# Effective hole mass and minimum optical phonon frequency of crystals of two elements

Below are calculated effective hole mass and minimum optical phonon frequency for 7 crystals of two elements. Method: GFN1-xTB, program: tblite.

| crystal | structure | hole mass (mₑ) | min. optical phonon at Γ (cm⁻¹) |
|---|---|---|---|
| Si3C5 | P-43m | 0.857 | 356 |
| Ge3C5 | Cm | 0.606 | −197 |
| BP | P6_3/mmc | 0.506 | −260 |
| Si3Ge | P3m1 | 0.320 | 77 |
| BAs | wurtzite | 0.263 | 128 |
| Si9Ge5 | Cm | 0.236 | 70 |
| Si3Ge2 | C2/m | 0.204 | 72 |

Minimum optical phonon frequency and effective hole mass show no clear connection in this set of crystals. Splitting the table: 4 crystals contain silicon, and their mean minimum optical phonon frequency is 144 cm⁻¹, against −110 cm⁻¹ for the remaining ones. Reading the table: any negative frequency is really an imaginary frequency, and it tells us the structure isn't stable in this arrangement.